# Point defects in crystals that contain zinc and their maximum gap near the Fermi level and defect formation energy

The table we put together listed the maximum gap near the Fermi level and defect formation energy of 14 point defects in crystals that contain zinc, all calculated with PBE in Quantum ESPRESSO 7.5.

| crystal | crystal structure | defect | max. gap near the Fermi level (eV) | defect formation energy (eV) |
|---|---|---|---|---|
| Zn4S3O | P-43m | H interstitial, cell of 33 atoms | 1.2 | 0.81 |
| ZnCd3SeS3 | P3m1 | S vacancy (site 2 of 3), cell of 31 atoms | 1.5 | 2.60 |
| InGaZnO4 | R3m | In-on-Ga antisite, cell of 28 atoms | 1.1 | 1.16 |
| Mg2ZnCdO4 | Pm | Mg-on-Zn antisite, cell of 32 atoms | 1.3 | -2.36 |
| ZnCd4TeSe4 | R3m | Se vacancy (site 4 of 4), cell of 29 atoms | 0.3 | 2.78 |
| Mg6ZnCdO8 | P4/mmm | Cd-on-Mg antisite (site 1 of 3), cell of 32 atoms | 1.1 | 3.80 |
| ZnCd5Se5S | Pm | Se vacancy (site 4 of 5), cell of 23 atoms | 0.8 | 2.58 |
| Mg4ZnS5 | C2/m | S vacancy (next to 5 Mg and 1 Zn), cell of 29 atoms | 1.8 | 3.07 |
| MgZn2SeS2 | P3m1 | Se-on-Mg antisite, +1.5% biaxial strain in the (0001) plane, cell of 24 atoms | 0.9 | 4.50 |
| ZnSe | zinc blende | O interstitial, cell of 33 atoms | 1.1 | 0.26 |
| MgZnCdTe3 | P3m1 | Zn-on-Mg antisite, cell of 24 atoms | 0.9 | 0.87 |
| Zn2SeS | R3m | Zn-on-S antisite, cell of 28 atoms | 1.2 | 4.50 |
| Zn3Se2S | P3m1 | Se-on-S antisite, cell of 24 atoms | 1.3 | 0.17 |
| ZnCdC2O6 | R-3 | C interstitial, cell of 41 atoms | 2.0 | 4.04 |

Knowing the maximum gap near the Fermi level of a crystal in this set told us little about its defect formation energy. Of all the crystals, the C interstitial in ZnCdC2O6 had the largest maximum gap near the Fermi level, 2.0 eV, and the Se vacancy in ZnCd4TeSe4 had the smallest maximum gap near the Fermi level, 0.3 eV.

We treated the defects as neutral. Their energies assumed that atoms were exchanged with the pure elements.